# Crystals of space group R3: Debye temperature, elastic constant C33, elastic constant C13 and formation energy

The table below gives Debye temperature, elastic constant C33, elastic constant C13 and formation energy for 16 crystals of space group R3, all calculated with SevenNet-l3i5 using SevenNet 0.13.0.

| crystal | elastic Debye temperature (K) | C33 (GPa) | C13 (GPa) | formation energy (eV/atom) |
|---|---|---|---|---|
| Sc3Al4GaO12 | 741.46 | 282.3 | 105.7 | -3.0145 |
| CaSc2TiO6 | 612.53 | 224.0 | 93.2 | -3.2942 |
| Li2SnTeO6 | 567.06 | 226.4 | 79.0 | -1.5459 |
| Ga3InO6 | 507.92 | 272.5 | 106.9 | -1.7326 |
| Li2TaNbO6 | 459.01 | 211.6 | 68.4 | -2.5915 |
| Cd2GeSnO6 | 456.32 | 178.2 | 96.1 | -1.3604 |
| YScAlBiO6 | 443.97 | 172.9 | 90.4 | -2.6935 |
| Li2NbAsO6 | 423.53 | 102.6 | 20.5 | -1.9642 |
| Zn2GePbO6 | 423.29 | 223.7 | 103.2 | -1.2538 |
| ScHfTiCuO6 | 422.99 | 165.0 | 84.3 | -2.8161 |
| In2CdGeO6 | 399.21 | 195.6 | 89.4 | -1.4788 |
| Al2GaInS6 | 352.19 | 140.9 | 52.9 | -0.7473 |
| HfZn2SiO6 | 330.28 | 183.3 | 58.4 | -2.3121 |
| ScTiRuBiO6 | 313.36 | 155.2 | 116.0 | -2.0199 |
| Mg6Se5S | 271.90 | 74.2 | 31.2 | -1.2765 |
| AlBi3O6 | 182.58 | 92.6 | 61.6 | -1.5480 |

On the whole, Debye temperature rises with elastic constant C33 in this table, with some exceptions. One exception is HfZn2SiO6: its elastic constant C33 is higher than that of Li2NbAsO6 (183.3 GPa against 102.6 GPa), yet its Debye temperature is lower (330.28 K against 423.53 K). Averaged over the 3 crystals that contain gallium, the elastic constant C33 is 231.9 GPa, against 169.6 GPa for the rest.